A table of crystals of two elements with bulk modulus and volume per atom

So we have 7 crystals of two elements. For each, the table shows the bulk modulus and volume per atom, calculated with vdW-DF3-opt2. The code was Quantum ESPRESSO.

| crystal | structure | bulk modulus (GPa) | volume per atom (Å³) |
|---|---|---|---|
| HgSe | zinc blende | 47 | 29.9 |
| Te2S | Fmmm | 52 | 29.9 |
| CdSe | zinc blende | 49 | 29.0 |
| Y4O | Pm-3m | 66 | 23.6 |
| Si5Sn | I-4m2 | 78 | 22.5 |
| MgB2 | P6/mmm | 150 | 9.5 |
| AlB2 | P6/mmm | 184 | 8.5 |

The volume per atom and the bulk modulus mostly pull in opposite directions. The crystals with the larger volume per atom tend to have the lower bulk modulus. The trend isn't perfect. Compare Te2S with CdSe. Volume per atom: 29.9 Å³ and 29.0 Å³. Bulk modulus: 52 GPa and 49 GPa. So Te2S has the larger volume per atom, but its bulk modulus is higher.